Calculated change in volume per atom and distance to the site's neighbours of point defects in crystals that contain tantalum

Calculations with PET-OMat-S in UPET 0.3.1 provide the change in volume per atom and distance to the site's neighbours of 16 point defects in crystals that contain tantalum, which are set out in the table below.

| crystal | crystal structure | defect | change in volume (%) | mean distance to neighbours (Å) |
|---|---|---|---|---|
| TiTaW2 | P2/m | 6.25% Bi | 1.67 | 3.057 |
| Ti3TaSi3Ge | Pmm2 | Ga-doped, cell of 32 atoms | −0.15 | 2.807 |
| TaNbSb2 | Imm2 | 11.1% W | −0.44 | 2.788 |
| Ta2NbRu9 | Cmmm | 11.1% Pt | 0.63 | 2.780 |
| TaGaP | P-62m | 16.7% As | 2.24 | 2.702 |
| TaW3Si8 | Cmmm | Al-doped, cell of 36 atoms | 0.44 | 2.671 |
| TaAlRu2 | P4/mmm | 25% Ge | 0.25 | 2.659 |
| Ta4As3P | C2 | 16.7% Ge | 0.52 | 2.654 |
| TaNbC | P3m1 | 11.1% Pb | 1.62 | 2.523 |
| TaNb3P4 | Cm | 16.7% Mo | −1.36 | 2.514 |
| Ta2O5 | Pmmn | 2.5% Cl | 1.19 | 2.483 |
| TaWMoN3 | R3 | Pb-doped, +0.75% biaxial strain in the (0001) plane, cell of 24 atoms | 3.05 | 2.459 |
| Ta2NbN3 | Amm2 | 6.67% O | 0.26 | 2.274 |
| TaNb3N4 | P-6m2 | C-doped, cell of 32 atoms | 0.33 | 2.241 |
| LaTaO4 | Cmc2_1 | 6.25% N | 0.49 | 2.036 |
| TaSiC2 | P3m1 | 25% V | −2.74 | 1.970 |

The distance to the site's neighbours offers little guidance as to the change in volume per atom here, since the two show no clear connection across the table. Of all the crystals listed, Pb-doped TaWMoN3 shows the largest change in volume per atom (3.05 %), while the smallest change in volume per atom belongs to TaSiC2 with 25% V (−2.74 %).